Net spin moments per atom across crystals that contain oxygen

This table covers 18 crystals that contain oxygen. Their net spin moments per atom were calculated in VASP at the RPBE level. Geometries were relaxed with PBE before the runs reported here. Mean atomic masses come from the chemical formulas, not from the calculations.

<table>
<tr><th>crystal</th><th>structure</th><th>net moment per atom (μB)</th><th>mean atomic mass (u)</th></tr>
<tr><td>MnGeO3</td><td>R3c</td><td>0.00</td><td>35.1</td></tr>
<tr><td>Ba2VSbO6</td><td>P4/mmm</td><td>0.14</td><td>54.3</td></tr>
<tr><td>Y2TiNiO6</td><td>P2_1/c</td><td>0.20</td><td>38.0</td></tr>
<tr><td>HfV2IrO8</td><td>C2/m</td><td>0.08</td><td>50.0</td></tr>
<tr><td>SrVO3</td><td>cubic perovskite</td><td>0.08</td><td>37.3</td></tr>
<tr><td>YTiO3</td><td>Pnma</td><td>0.20</td><td>37.0</td></tr>
<tr><td>BaSrRu2O6</td><td>I-42m</td><td>0.38</td><td>52.3</td></tr>
<tr><td>LaFeO3</td><td>R-3c</td><td>0.66</td><td>48.6</td></tr>
<tr><td>SrRuO3</td><td>I4/mcm</td><td>0.39</td><td>47.3</td></tr>
<tr><td>YNiO3</td><td>Pnma</td><td>0.19</td><td>39.1</td></tr>
<tr><td>VO2</td><td>P4_2/mnm</td><td>0.33</td><td>27.6</td></tr>
<tr><td>SrRu2PbO6</td><td>I-42m</td><td>0.36</td><td>59.3</td></tr>
<tr><td>HfIrMo2O8</td><td>C2/m</td><td>0.25</td><td>57.6</td></tr>
<tr><td>LaFeO3</td><td>cubic perovskite</td><td>0.63</td><td>48.6</td></tr>
<tr><td>LaMnO3</td><td>cubic perovskite</td><td>0.73</td><td>48.4</td></tr>
<tr><td>TiInO3</td><td>R3c</td><td>0.15</td><td>42.1</td></tr>
<tr><td>TiIn3O6</td><td>R3</td><td>0.05</td><td>48.8</td></tr>
<tr><td>VO2</td><td>C2/m</td><td>0.33</td><td>27.6</td></tr>
</table>

No clear link between mean atomic mass and net spin moment per atom appears in these data. The largest net spin moment per atom in the table belongs to LaMnO3 (0.73 μB), the smallest to MnGeO3 (0.00 μB). LaMnO3 and TiIn3O6 have nearly the same mean atomic mass (48.4 u and 48.8 u) but clearly different net spin moments per atom (0.73 μB and 0.05 μB).